The table below lists mean nearest-neighbour distance and density of states near the Fermi level for 8 films that contain molybdenum. All values are calculated, using PBEsol in GPAW.

| crystal | crystal structure | film | mean nearest-neighbour distance (Å) | DOS within 0.2 eV of the Fermi level (states/eV per atom) |
|---|---|---|---|---|
| WMoC(11-20) | P3m1 | 7.6 Å | 2.059 | 0.73 |
| Mo5Si2C3(11-20) | – | 7 Å, Si at the surface | 2.235 | 0.60 |
| Mo5Ge2C3(11-20) | – | 7 Å, Ge at the surface | 2.250 | 0.61 |
| TiMoSi2(010) | P-6m2 | 7.3 Å | 2.508 | 0.80 |
| Ti2Mo3(100) | – | 13 Å, Ti at the surface | 2.579 | 1.16 |
| TiNbMo2(010) | – | 9 Å, Nb at the surface | 2.645 | 0.97 |
| WMo2(110) | I4/mmm | 6.6 Å | 2.649 | 1.01 |
| CdMo6Sn(0001) | – | 9 Å, Cd at the surface | 2.661 | 0.91 |

Mean nearest-neighbour distance and density of states near the Fermi level tend to go together. Where the mean nearest-neighbour distance is larger, the density of states near the Fermi level is usually higher too. It doesn't hold for every pair. CdMo6Sn(0001) has a mean nearest-neighbour distance of 2.661 Å and Ti2Mo3(100) one of 2.579 Å. Still, the density of states near the Fermi level of CdMo6Sn(0001) (0.91 states/eV per atom) is lower than that of Ti2Mo3(100) (1.16 states/eV per atom). WMoC(11-20) has the smallest mean nearest-neighbour distance here, 2.059 Å. At the other end is CdMo6Sn(0001), with 2.661 Å.